For 11 crystals that contain copper I calculated the Debye temperature and Young's modulus with SevenNet-l3i5, using SevenNet, and collected the results below.

\begin{tabular}{lrr}
\hline
crystal & elastic Debye temperature (K) & Young's modulus (GPa) \\
\hline
Co2NiCu (I4/mmm) & 457.39 & 224.63 \\
Zn3CuO4 (Pm-3m) & 442.73 & 147.59 \\
CoNiCu (I4mm) & 442.02 & 208.48 \\
Co5Cu (C2/m) & 419.54 & 186.88 \\
CoCu (Cmmm) & 399.26 & 174.39 \\
LiBeCuIr (F-43m) & 356.48 & 156.38 \\
BaSrLa2Cu2B2O10 (P4) & 356.12 & 96.71 \\
MgScCu2 (Heusler) & 330.36 & 85.11 \\
CuPtIrRu (P4mm) & 282.99 & 181.87 \\
CuAsO (Pnma) & 229.04 & 44.56 \\
FeCu3S4 (P-43m) & 209.49 & 30.69 \\
\hline
\end{tabular}

Co2NiCu has the highest Debye temperature in the table at 457.39 K, and FeCu3S4 the lowest at 209.49 K. Crystals with a higher Young's modulus mostly have a higher Debye temperature as well, though not in every case. This does not hold for CuPtIrRu and Zn3CuO4, though: the Young's modulus of CuPtIrRu is higher (181.87 GPa compared with 147.59 GPa), yet its Debye temperature is lower than that of Zn3CuO4 (282.99 K compared with 442.73 K). Averaged over the 4 crystals that contain cobalt, the Debye temperature is 429.55 K. For the rest it is 315.32 K.